For 7 crystals of space group P4/mmm that contain selenium, the following table gives the band gaps as calculated with SCAN in GPAW. The crystal structures had been relaxed beforehand with PBEsol. Keep in mind that the mean atomic mass column is taken from the formula, not from the calculations.

\begin{tabular}{lrr}
\hline
crystal & band gap (eV) & mean atomic mass (u) \\
\hline
Sr2SeS & 2.73 & 71.6 \\
K3BaSe2Cl & 1.28 & 64.0 \\
K3BaSe2Br & 1.24 & 70.4 \\
K3BaSe2I & 1.24 & 77.1 \\
Pb2SeS & 0.35 & 131.4 \\
TeSe & 0.00 & 103.3 \\
TlCu4Se3 & 0.00 & 86.9 \\
\hline
\end{tabular}

A larger band gap mostly goes with a lower mean atomic mass in this table, although the trend is not strict. Not all crystals follow this pattern. The band gap is larger for Pb2SeS (0.35 eV) than for TlCu4Se3 (0.00 eV), whereas the mean atomic mass of Pb2SeS (131.4 u) is higher than that of TlCu4Se3 (86.9 u).